**Crystals of two elements: volume per atom and density**

The rows hold 9 crystals of two elements. Their volume per atom and density are calculated values, obtained with B3LYP in the unnamed code. Mean atomic masses follow from the formulas. They are not results of the calculations.

| crystal | volume per atom (Å³) | density (g/cm³) | mean atomic mass (u) |
|---|---|---|---|
| LiCl (rock salt) | 17.35 | 2.0 | 21 |
| TiAl (CsCl type) | 16.30 | 3.8 | 37 |
| InP (rock salt) | 21.80 | 5.6 | 73 |
| TiAs (CsCl type) | 16.60 | 6.1 | 61 |
| NbSi (CsCl type) | 16.23 | 6.2 | 60 |
| TaO (P6/mmm) | 15.69 | 10.4 | 98 |
| HfO2 (fluorite) | 11.04 | 10.6 | 70 |
| HfN (zinc blende) | 15.03 | 10.6 | 96 |
| WC (WC type) | 10.61 | 15.3 | 98 |

Crystals with a higher density tend to have a smaller volume per atom. InP and LiCl go against this. InP has the higher density (5.6 g/cm³ against 2.0 g/cm³) but the larger volume per atom (21.80 Å³ against 17.35 Å³). Larger volume per atom, yet higher density: this holds for InP compared with LiCl because its atoms are heavier, 73 u against 21 u. Density is mass per atom over volume per atom. Compare TaO (density 10.4 g/cm³, volume per atom 15.69 Å³) with HfO2 (density 10.6 g/cm³, volume per atom 11.04 Å³). The density is nearly equal, the volume per atom is not. At the top for volume per atom stands InP, with 21.80 Å³. At the bottom stands WC, with 10.61 Å³.